# Table of lattice parameters a for crystals with the spinel structure that contain oxygen

For 11 crystals with the spinel structure that contain oxygen, the table gives lattice parameters a as calculated with PBE+U in VASP 6.6.1. The mean atomic mass is not a calculated result but follows from the formula.

| crystal | mean atomic mass (u) | a (Å) |
|---|---|---|
| MnPt2O4 | 72.7 | 9.021 |
| Mn2AgO4 | 40.2 | 8.800 |
| Ni2HgO4 | 54.6 | 8.723 |
| Ti2MnO4 | 30.7 | 8.651 |
| CoRh2O4 | 47.0 | 8.596 |
| MnGa2O4 | 36.9 | 8.583 |
| ZnFe2O4 | 34.4 | 8.539 |
| Ti2CoO4 | 31.2 | 8.525 |
| CdAl2O4 | 32.9 | 8.472 |
| MnNi2O4 | 33.8 | 8.391 |
| AlFe2O4 | 29.0 | 8.344 |

The lattice parameter a ranges from 8.344 Å for AlFe2O4 to 9.021 Å for MnPt2O4. As a rule, where the mean atomic mass is higher, the lattice parameter a is larger too. Against this tendency, ZnFe2O4 has a higher mean atomic mass than Ti2MnO4 (34.4 u against 30.7 u) and yet a smaller lattice parameter a (8.539 Å against 8.651 Å). The tendency also fails for MnNi2O4 and Ti2CoO4: with 33.8 u against 31.2 u, MnNi2O4 has a higher mean atomic mass, while its lattice parameter a of 8.391 Å is smaller than Ti2CoO4's 8.525 Å.